### Density of states near the Fermi level and mean nearest-neighbour distance of crystals of three elements

The following table gives the density of states near the Fermi level and mean nearest-neighbour distance of 16 crystals of three elements. The values are results of r2SCAN calculations carried out in VASP 6.6.1.

```
crystal          structure  DOS within 0.2 eV of the Fermi level (states/eV per atom)  mean nearest-neighbour distance (Å)
InBSb2                P3m1                                                       0.20                               2.4456
YNiC2                 Amm2                                                       0.28                               1.8254
GaAlAs2              P-3m1                                                       0.32                               2.6405
Li6CO                P-6m2                                                       0.08                               2.0748
NbSiC2                 R3m                                                       0.44                               1.9596
ScTaN2            P6_3/mmc                                                       0.02                               2.2092
IrMoO5                Amm2                                                       0.24                               1.8848
AlFe3C               Pm-3m                                                       0.76                               2.0538
TaWMo3                  Cm                                                       0.45                               2.7279
TaPt2Mo               Pmm2                                                       0.44                               2.7672
ThV2H2              P6/mmm                                                       0.85                               2.0594
VMoN2                 Pmm2                                                       0.47                               2.1071
Mg3Ni3P4             P-43m                                                       0.42                               2.3359
NaHgBr3   cubic perovskite                                                       0.15                               3.0003
Ta2PtW              P4/mmm                                                       0.76                               2.7923
CsHfF3    cubic perovskite                                                       0.87                               2.3845
```

Ordering the crystals by density of states near the Fermi level does not bring the mean nearest-neighbour distance into any recognisable order.